# Densities of states near the Fermi level for a set of crystals that contain tin

Below are 9 crystals that contain tin with their densities of states near the Fermi level. The values come from calculations with PW91, run in Quantum ESPRESSO 7.5. The structures come from an earlier relaxation with PBE. The column for mean atomic mass follows directly from each formula.

| crystal | mean atomic mass (u) | DOS within 0.2 eV of the Fermi level (states/eV per atom) |
|---|---|---|
| SnPb (I-4m2) | 163 | 0.586 |
| GeSnPb2 (R3m) | 151 | 0.277 |
| SnC (P3m1) | 65 | 0.106 |
| SnPb (R-3m) | 163 | 0.540 |
| SiSn (P-3m1) | 73 | 0.288 |
| SiSn (Pmma) | 73 | 0.142 |
| Si2GeSn (R3m) | 62 | 0.056 |
| SnPbBiP (R3m) | 141 | 0.413 |
| SnPb (CsCl type) | 163 | 0.637 |

The largest value of the density of states near the Fermi level is 0.637 states/eV per atom, for SnPb (CsCl type). The smallest is 0.056 states/eV per atom, for Si2GeSn. Crystals with a higher mean atomic mass mostly have a higher density of states near the Fermi level. GeSnPb2 is an exception. Its mean atomic mass is higher than that of SiSn (P-3m1) (151 u against 73 u). But its density of states near the Fermi level is lower: 0.277 states/eV per atom against 0.288 states/eV per atom. Mean density of states near the Fermi level of the 5 crystals that contain lead: 0.491 states/eV per atom. Mean density of states near the Fermi level of the others: 0.148 states/eV per atom.